Calculations with PBE in VASP 6.6.1 gave the density and lattice parameter a of the 10 crystals of space group P4/nmm that contain nitrogen listed here.

| crystal | density (g/cm³) | a (Å) |
|---|---|---|
| SrRuN2 | 6.2 | 3.857 |
| ScTiN2 | 4.8 | 3.099 |
| SrSnN2 | 5.7 | 4.017 |
| HfNbN | 11.1 | 3.291 |
| LaFeNO | 6.9 | 3.648 |
| GaInN2 | 7.6 | 3.215 |
| LaNiBN | 7.0 | 3.749 |
| VN | 6.2 | 2.877 |
| LuN | 10.7 | 4.165 |
| LaZnNO | 6.5 | 3.819 |

No clear relation between the lattice parameter a and the density appeared in this table. The lattice parameter a ranged from 2.877 Å for VN to 4.165 Å for LuN.